Crystals that contain cadmium: formation energy, volume per atom and density

For 12 crystals that contain cadmium, formation energy, volume per atom and density were calculated with PET-OMat-S using UPET 0.3.1. The results are given below.

| crystal | structure | formation energy (eV/atom) | volume per atom (Å³) | density (g/cm³) |
|---|---|---|---|---|
| MgZnCd2Se4 | Imm2 | -0.7867 | 27.5 | 4.753 |
| CdSnP2 | P3m1 | -0.0378 | 26.6 | 4.576 |
| Cd3Bi2 | Pn-3m | 0.1518 | 35.2 | 7.127 |
| Zn3CdSe4 | Cm | -0.6727 | 25.1 | 5.157 |
| LiCd2Ru | Heusler | 0.0809 | 17.1 | 8.066 |
| MgCdTe2 | P-4m2 | -0.6717 | 35.4 | 4.594 |
| MgCd5Te3Se3 | P3m1 | -0.6171 | 32.6 | 5.122 |
| BeCd2Se2S | Imm2 | -0.6522 | 23.8 | 4.937 |
| CdNiBi8 | C222 | 0.0919 | 30.1 | 10.162 |
| CdTe | P3_121 | -0.3635 | 32.3 | 6.167 |
| Al2Cd3Pd3 | Pmm2 | -0.3262 | 17.3 | 8.537 |
| Zn2Cd3Se2S3 | Cm | -0.6779 | 25.0 | 4.792 |

Within this set, volume per atom does not follow density in any clear way. Density follows directly from two quantities, the mean atomic mass and the volume per atom. In u and Å³, their ratio times 1.6605 is the density in g/cm³.